## Arsenic-doped crystals: substitution energy, change in volume per atom and density of states near the Fermi level

For 6 arsenic-doped crystals, the substitution energy, change in volume per atom and density of states near the Fermi level were calculated with r2SCAN+D3(BJ)-ATM using the unnamed code. The results are given in the table.

```json
[
  {"crystal": "RuO2", "crystal structure": "P4_2/mnm", "defect": "As-doped, cell of 24 atoms", "substitution energy (eV)": -0.02, "change in volume (%)": -1.071, "DOS within 0.4 eV of the Fermi level (states/eV per atom)": 0.54},
  {"crystal": "PdBi2", "crystal structure": "I4/mmm", "defect": "As-doped, −1.2% biaxial strain in the (001) plane, cell of 27 atoms", "substitution energy (eV)": 0.20, "change in volume (%)": -0.882, "DOS within 0.4 eV of the Fermi level (states/eV per atom)": 0.39},
  {"crystal": "NbS2", "crystal structure": "CdI2 type", "defect": "As-doped, cell of 27 atoms", "substitution energy (eV)": 1.65, "change in volume (%)": 0.135, "DOS within 0.4 eV of the Fermi level (states/eV per atom)": 0.52},
  {"crystal": "PdPtSi2", "crystal structure": "P2_1/m", "defect": "As-doped, −3% biaxial strain in the (010) plane, cell of 32 atoms", "substitution energy (eV)": 0.98, "change in volume (%)": 0.829, "DOS within 0.4 eV of the Fermi level (states/eV per atom)": 0.23},
  {"crystal": "TaSiC2", "crystal structure": "P3m1", "defect": "As-doped, cell of 48 atoms", "substitution energy (eV)": 1.57, "change in volume (%)": 2.607, "DOS within 0.4 eV of the Fermi level (states/eV per atom)": 0.14},
  {"crystal": "NbSiC2", "crystal structure": "P6_3mc", "defect": "As-doped, cell of 32 atoms", "substitution energy (eV)": 1.35, "change in volume (%)": 2.979, "DOS within 0.4 eV of the Fermi level (states/eV per atom)": 0.38}
]
```

With 2.979 %, the change in volume per atom of As-doped NbSiC2 is the largest in the set. With −1.071 %, that of As-doped RuO2 is the smallest. For most pairs of crystals in the table, the one with the larger change in volume per atom has the lower density of states near the Fermi level. As-doped NbS2 and As-doped PdBi2 do not follow this trend. As-doped NbS2 has the larger change in volume per atom (0.135 % against −0.882 %), but its density of states near the Fermi level is higher (0.52 states/eV per atom against 0.39 states/eV per atom). The 3 crystals that contain silicon have a mean change in volume per atom of 2.138 %, compared with −0.606 % for the others. All defects are neutral, and their energies refer to atoms exchanged with the pure elements.